Below are the maximum zone-centre phonon frequency without LO shift, minimum optical phonon frequency and volume per atom of 8 crystals that contain iodine. All values were calculated with PET-OMat-S+D3(BJ) using UPET.

| crystal | structure | max. phonon at Γ, no LO shift (cm⁻¹) | min. optical phonon at Γ (cm⁻¹) | volume per atom (Å³) |
|---|---|---|---|---|
| AgAuI2 | P3m1 | 130.18 | -43.4 | 30.410 |
| BaI2 | Pnma | 110.29 | 25.6 | 41.650 |
| Be2AsI | P3m1 | 613.48 | 50.0 | 20.847 |
| AsI3 | P6_3 | 194.90 | 36.5 | 38.772 |
| MgPb3I8 | P2/m | 215.56 | 19.3 | 39.730 |
| Be2SbI | P3m1 | 550.96 | 46.6 | 23.922 |
| MgI2 | R-3m | 268.11 | 66.6 | 33.544 |
| PI3 | P6_3 | 294.16 | 31.4 | 38.582 |

As a rough rule here, the larger the volume per atom, the lower the maximum zone-centre phonon frequency without LO shift. A case that breaks the pattern is MgPb3I8 next to AgAuI2. Its volume per atom is larger, 39.730 Å³ compared with 30.410 Å³, and still its maximum zone-centre phonon frequency without LO shift is higher, 215.56 cm⁻¹ compared with 130.18 cm⁻¹. BaI2 comes out on top for volume per atom with 41.650 Å³, while Be2AsI sits at the bottom with 20.847 Å³. The phonon frequencies below follow the usual convention, with imaginary frequencies listed as negative numbers. A structure with any of these is not stable in this form.